# Calculated densities of states near the Fermi level of crystals that contain niobium

For 9 crystals that contain niobium, the densities of states near the Fermi level were calculated with rev-vdW-DF2 using CP2K, and the results are collected in the following table. The crystal structures were relaxed beforehand with a different method, PBE+D3(BJ). While the other quantities were calculated, the mean atomic mass is obtained simply from the formula.

| crystal | DOS within 0.2 eV of the Fermi level (states/eV per atom) | mean atomic mass (u) |
|---|---|---|
| NbW2S6 (Cm) | 0.324 | 72.55 |
| NbW2SeS5 (Cm) | 0.338 | 77.76 |
| NbW2Se2S4 (Cm) | 0.344 | 82.97 |
| NbWSe2S2 (Cm) | 0.499 | 83.13 |
| NbTeS (P6_3mc) | 1.114 | 84.19 |
| TaNbTe2S2 (P-6m2) | 1.069 | 98.86 |
| NbWTe2S2 (P3m1) | 0.638 | 99.34 |
| NbTeSe (P-3m1) | 0.981 | 99.83 |
| NbWTe4 (Cm) | 0.509 | 131.19 |

Crystals with a higher mean atomic mass tend to have a higher density of states near the Fermi level as well, although the relation is not strict. Not every pair follows this rule. With 131.19 u against 84.19 u, NbWTe4 has a higher mean atomic mass than NbTeS, but its density of states near the Fermi level is lower: 0.509 states/eV per atom compared with 1.114 states/eV per atom. The values of density of states near the Fermi level span the interval between NbW2S6, at 0.324 states/eV per atom, and NbTeS, at 1.114 states/eV per atom. The crystals TaNbTe2S2 and NbWTe2S2 have nearly the same mean atomic mass (98.86 u and 99.34 u), but clearly different values of density of states near the Fermi level (1.069 states/eV per atom and 0.638 states/eV per atom).